Results for crystals of four elements: mean nearest-neighbour distance and density

In this table you will find 14 crystals of four elements. I computed their mean nearest-neighbour distance and density with rVV10, running VASP 6.6.1. I have included the mean atomic mass, but it was not calculated in the same sense as the other columns. It comes from the formula alone.

| crystal | mean atomic mass (u) | mean nearest-neighbour distance (Å) | density (g/cm³) |
|---|---|---|---|
| H4SeCN2 (P-42_1m) | 15 | 1.173 | 1.90 |
| CaMoGeO6 (P312) | 34 | 1.986 | 4.43 |
| Ti2MoSe2S4 (P3m1) | 53 | 2.473 | 4.39 |
| HfSi3Ge2C2 (P3m1) | 54 | 2.133 | 5.76 |
| ZrHfN2F2 (P-4m2) | 56 | 2.249 | 7.88 |
| TiGaS2Br2 (Pmm2) | 57 | 2.528 | 3.96 |
| InHgB2C2 (P-3m1) | 60 | 2.035 | 7.49 |
| ZrSnSeS3 (P3m1) | 64 | 2.629 | 4.39 |
| Ge3SnSe2S2 (Pm) | 70 | 2.538 | 4.73 |
| Sc2GeTe2Se2 (R3m) | 82 | 2.780 | 5.00 |
| GeSnPb3C3 (P3m1) | 106 | 2.359 | 7.91 |
| NbWTeSe3 (P3m1) | 107 | 2.645 | 7.54 |
| TaMoTe3S (P3m1) | 115 | 2.707 | 7.58 |
| WMoTe3S (C2/m) | 116 | 2.602 | 7.80 |

At one end of the range in mean nearest-neighbour distance stands Sc2GeTe2Se2 with 2.780 Å, at the other H4SeCN2 with 1.173 Å. On the whole, crystals with a higher mean atomic mass also have a larger mean nearest-neighbour distance, though the rule is not strict. Compare InHgB2C2 and Ti2MoSe2S4. The mean atomic mass is 60 u for InHgB2C2 and 53 u for Ti2MoSe2S4, the mean nearest-neighbour distance 2.035 Å and 2.473 Å. Here the crystal with the higher mean atomic mass has the smaller mean nearest-neighbour distance, contrary to the trend.